**The effective electron mass and band gap of crystals that contain indium compared**

Consider the 12 crystals that contain indium in the table below, whose effective electron mass and band gap have been obtained from revPBE calculations run in SIESTA. Before these calculations, the structures were relaxed with PBE, a different method. Only the mean atomic mass does not stem from the calculations, since the formula already determines it.

```
crystal              electron mass (mₑ)  mean atomic mass (u)  band gap (eV)
Sc4AlIn2N7 (Imm2)                  0.34                    38          1.065
YSc4InN6 (C2)                      0.34                    39          0.758
Sc2AlIn2N5 (R3m)                   0.58                    42          1.758
AlGaInN3 (Cm)                      0.16                    42          1.301
Y2InBN4 (Cm)                       0.40                    45          0.347
Sc2GaIn2N5 (R3m)                   0.19                    46          1.638
YSc2In2N5 (R3m)                    0.55                    48          1.280
Zn2In2O5 (P6_3/mmc)                0.15                    49          0.937
LaSc2In2N5 (R3m)                   0.63                    53          0.914
Ga3In2AsP4 (Imm2)                  0.07                    64          0.886
Ba2TaInO6 (P4/mmm)                 0.46                    67          0.950
Al4InSb5 (R3m)                     0.07                    83          0.809
```

Sorting the crystals by band gap leaves the effective electron mass scattered, so within this table the two are not clearly related. A similar band gap does not guarantee a similar effective electron mass. For Zn2In2O5 and Ba2TaInO6 the band gap is 0.937 eV and 0.950 eV, but the effective electron mass is 0.15 mₑ and 0.46 mₑ.